Computed elastic constant C33, bulk modulus and minimum optical phonon frequency of crystals of space group P-3m1

For 11 crystals of space group P-3m1, the table gives the elastic constant C33, bulk modulus and minimum optical phonon frequency. The values come from calculations with MACE-MPA-0, carried out in MACE.

| crystal | C33 (GPa) | bulk modulus (GPa) | min. optical phonon at Γ (cm⁻¹) |
|---|---|---|---|
| SrZrAl2O6 | 286.3 | 149.0 | 95 |
| CrPtSb2 | 163.0 | 86.9 | 95 |
| LuIn2BiO6 | 195.0 | 141.9 | 44 |
| CaSi2Ge2 | 83.0 | 55.8 | 49 |
| TiTaC | 349.6 | 191.7 | 53 |
| GaIn3Cu4O8 | 310.3 | 117.6 | 23 |
| Ni2RuSi6 | 245.2 | 156.2 | 62 |
| HfMo2CN2 | 459.1 | 274.4 | 62 |
| W2MoO9 | 282.1 | 199.7 | −146 |
| HfAg2PbO4 | 169.1 | 97.9 | 11 |
| Ba3HfTi2O9 | 302.4 | 163.5 | −152 |

The elastic constant C33 broadly follows the bulk modulus. One exception is Ni2RuSi6. Its bulk modulus of 156.2 GPa exceeds the 117.6 GPa of GaIn3Cu4O8, but its elastic constant C33 (245.2 GPa) is lower than that of GaIn3Cu4O8 (310.3 GPa). Some frequencies in the table are given as negative values. These values represent imaginary frequencies. They show that the structure is not stable in its present form.